**Formation energies of crystals that contain mercury from calculation**

For 15 crystals that contain mercury, we calculated the formation energies with r2SCAN, using VASP 6.6.1. The results are given below. The column of mean atomic mass is determined by the formula, not by the calculations.

| crystal | mean atomic mass (u) | formation energy (eV/atom) |
|---|---|---|
| HgPbS2 (P-4m2) | 117.98 | -0.2836 |
| Hg6TeS5 (C2) | 124.29 | -0.1820 |
| MgHgO2 (P3m1) | 64.22 | -1.5217 |
| CuAgHgSiS4 (I-4) | 66.04 | -0.4577 |
| Hg2Ge2Sb3P (C2) | 117.84 | 0.0759 |
| KHgCO3F (P-6m2) | 45.53 | -1.5872 |
| Hg4Se3S (P3m1) | 133.92 | -0.2200 |
| Cd2Hg2Te3Se (Pmmm) | 135.97 | -0.2356 |
| AgHgSbS3 (Cc) | 87.73 | -0.2356 |
| GaCuHg2Se3S (Cm) | 100.43 | -0.4042 |
| Hg2Pb3S5 (C2/m) | 118.31 | -0.4092 |
| Ag2HgSnS4 (Ama2) | 82.91 | -0.3021 |
| BeCdHgSe3 (P3m1) | 93.15 | -0.5294 |
| Mn5HgSe2S4 (P3m1) | 63.46 | -0.8598 |
| Hg2SeS (P4/mmm) | 128.05 | -0.0617 |

The formation energy is highest for Hg2Ge2Sb3P (0.0759 eV/atom) and lowest for KHgCO3F (-1.5872 eV/atom). Where the mean atomic mass is higher, the formation energy is usually higher too. The trend does not hold for Cd2Hg2Te3Se and Hg2Ge2Sb3P. Although the mean atomic mass of Cd2Hg2Te3Se is higher (135.97 u compared with 117.84 u), its formation energy is lower, at -0.2356 eV/atom against 0.0759 eV/atom.